Using the unnamed code with HSE06, we calculated the minimum direct gaps of 14 crystals that contain lithium, and the results are collected in the table. Geometries come from an earlier relaxation with PBEsol. Unlike the other columns, the mean atomic mass comes directly from the formula, not from calculation.

```
crystal      structure  minimum direct gap (eV)  mean atomic mass (u)
Li3Bi            Fm-3m                     1.73                    57
LiScCo4Se8       F-43m                     1.84                    66
Li12Au4SO11       Amm2                     3.02                    39
LiCuBrCl          P3m1                     3.20                    46
Li2TiWO6          P4/m                     3.26                    34
Li2WGeO6          P4/m                     3.61                    37
KLiTa2O6            R3                     4.35                    50
Li2GaInO4         C2/m                     4.73                    33
Li2ScInO4        I-4m2                     5.05                    30
LiGaO2        P4_12_12                     5.07                    27
LiH2N              I-4                     5.15                     6
Li2CO3            C2/m                     6.73                    12
Li3TaO4         Pmn2_1                     7.24                    33
NaLi4F5         I4/mmm                    10.24                    15
```

Across the table, mean atomic mass mostly falls as minimum direct gap increases, so a larger minimum direct gap tends to mean a lower mean atomic mass. Consider Li3TaO4 and LiGaO2. Although the minimum direct gap of Li3TaO4 is larger (7.24 eV against 5.07 eV), its mean atomic mass is higher: 33 u against 27 u. Values of minimum direct gap range from 1.73 eV for Li3Bi up to 10.24 eV for NaLi4F5.